Crystals that contain zinc, with calculated Young's modulus and Debye temperature

This entry gives Young's modulus and Debye temperature for 13 crystals that contain zinc. The values come from Stillinger-Weber calculations in LAMMPS 22 Jul 2025.

| crystal | structure | Young's modulus (GPa) | elastic Debye temperature (K) |
|---|---|---|---|
| Zn6Cd2TeSeS6 | Pm | 96.83 | 332 |
| Zn6TeSeS4 | P3m1 | 94.66 | 331 |
| Zn5CdTeSe3S2 | Cm | 91.51 | 304 |
| Zn4TeSe2S | I-42m | 87.61 | 297 |
| Zn3Cd2HgS6 | P1 | 75.72 | 282 |
| Zn5CdTe2Se3S | Cm | 84.47 | 280 |
| Zn8Te5Se2S | Pm | 81.20 | 268 |
| Zn3CdTe2SeS | Pmm2 | 78.84 | 266 |
| Zn3CdTe3Se | R3m | 66.21 | 231 |
| Zn2CdTe2Se | Cm | 66.06 | 230 |
| Zn3Cd3Te4Se2 | Pm | 64.59 | 225 |
| ZnCdHgSe3 | C222_1 | 65.56 | 220 |
| ZnCd3Hg4Te8 | Cm | 45.70 | 163 |

The highest Debye temperature is that of Zn6Cd2TeSeS6, at 332 K. The lowest Debye temperature is that of ZnCd3Hg4Te8, at 163 K. There is a tendency here. Crystals with a higher Young's modulus usually have a higher Debye temperature. An example that breaks the trend is Zn8Te5Se2S, whose Young's modulus of 81.20 GPa is higher than the 75.72 GPa of Zn3Cd2HgS6, but whose Debye temperature of 268 K is lower than the 282 K of Zn3Cd2HgS6.